### Elastic constant C12, minimum optical phonon frequency and maximum zone-centre phonon frequency without LO shift across a set of crystals of space group I4mm that contain silicon

SevenNet was used with SevenNet-l3i5 to calculate elastic constant C12, minimum optical phonon frequency and maximum zone-centre phonon frequency without LO shift. The calculations cover 8 crystals of space group I4mm that contain silicon. The table below gives the results.

```
crystal    C12 (GPa)  min. optical phonon at Γ (cm⁻¹)  max. phonon at Γ, no LO shift (cm⁻¹)
CeNi2SiGe         70                            62.07                                326.91
CoNiIrSi6        121                            90.85                                382.74
CoNiRuSi6        141                           118.62                                391.75
WSiGe            235                           157.09                                411.11
TiTaNbSi3        212                            46.30                                415.47
CoNiMoSi6        152                           122.75                                422.31
HfTaNbSi3        207                            34.25                                423.74
VCoNiSi6         160                           137.04                                435.73
```

Knowing the minimum optical phonon frequency of a crystal in this table says little about its elastic constant C12. Averaged over the 4 crystals that contain cobalt, the minimum optical phonon frequency is 117.31 cm⁻¹. Averaged over the others, it is 74.93 cm⁻¹. The minimum optical phonon frequency ranges from 34.25 cm⁻¹ for HfTaNbSi3 to 157.09 cm⁻¹ for WSiGe.